**Table: distance to the site's neighbours and change in volume per atom for point defects in crystals that contain calcium**

We look at 10 point defects in crystals that contain calcium in this table. The columns hold the distance to the site's neighbours and change in volume per atom. Every value was calculated with UPET using PET-OMAD-S.

\begin{tabular}{lrrrr}
\hline
crystal & crystal structure & defect & mean distance to neighbours (Å) & change in volume (\%) \\
\hline
CaPbBi2 & P4/mmm & 12.5\% Ag & 3.371 & -1.627 \\
Ca3Rh4Sn13 & Pm-3n & Pb-doped, cell of 40 atoms & 3.339 & 0.140 \\
Sr3Ca3Hg4 & Amm2 & 25\% Al & 3.298 & -0.026 \\
Ca3PCl3 & Pm-3m & S-doped, cell of 28 atoms & 2.850 & -0.792 \\
CaZrPt6 & P4/mmm & Sc-doped, cell of 32 atoms & 2.801 & -0.368 \\
Ca4In2N & I4\_1/amd & Se-doped, cell of 28 atoms & 2.746 & 5.847 \\
Sr3Ca2O5 & C2/m & Ba-doped, cell of 30 atoms & 2.628 & 1.795 \\
CaRu4Sn6 & I-42m & Ga-doped, cell of 33 atoms & 2.620 & -0.804 \\
Ca2Al7Cu & Cmm2 & Zn-doped, cell of 30 atoms & 2.580 & -0.654 \\
CaNi2As2 & I4/mmm & P-doped, cell of 25 atoms & 2.243 & -1.357 \\
\hline
\end{tabular}

In this table, knowing the distance to the site's neighbours of a crystal tells you little about its change in volume per atom. The two are not clearly linked. Start with the extremes. CaPbBi2 with 12.5% Ag has the largest distance to the site's neighbours in the table, at 3.371 Å. P-doped CaNi2As2 has the smallest, at 2.243 Å.